## Single layers that contain sulfur: minimum direct gap and mean nearest-neighbour distance

The table below lists the minimum direct gap and mean nearest-neighbour distance of 14 single layers that contain sulfur, all calculated with rVV10 in the unnamed plane-wave code.

| crystal | minimum direct gap (eV) | mean nearest-neighbour distance (Å) |
|---|---|---|
| Sb6Te4Se4S | 0.968 | 2.95 |
| Mo2Te3S | 1.082 | 2.60 |
| InSbS | 1.594 | 2.67 |
| Nb2Sn3S10 | 0.509 | 2.50 |
| GeSnS2 | 1.725 | 2.51 |
| HfSn3S8 | 0.861 | 2.60 |
| MoSeS | 1.504 | 2.48 |
| Sn3Se3S | 0.736 | 2.70 |
| Pt2Sn2Se5S3 | 1.383 | 2.54 |
| Nb2S5 | 0.863 | 2.28 |
| ZrS3 | 1.255 | 2.37 |
| Bi4Sb2Te8S | 1.017 | 3.07 |
| MoTeS | 1.263 | 2.53 |
| ScNb2InSe4S4 | 0.235 | 2.51 |

Among these crystals, GeSnS2 has the largest minimum direct gap, at 1.725 eV, while ScNb2InSe4S4 has the smallest, at 0.235 eV. The minimum direct gap does not follow the mean nearest-neighbour distance in any recognizable way across these crystals.

The 3 crystals that contain niobium have a mean minimum direct gap of 0.536 eV, compared with 1.217 eV for the rest. Consider MoTeS and ScNb2InSe4S4: their mean nearest-neighbour distances nearly coincide (2.53 Å and 2.51 Å), whereas the minimum direct gap is 1.263 eV for the former and 0.235 eV for the latter.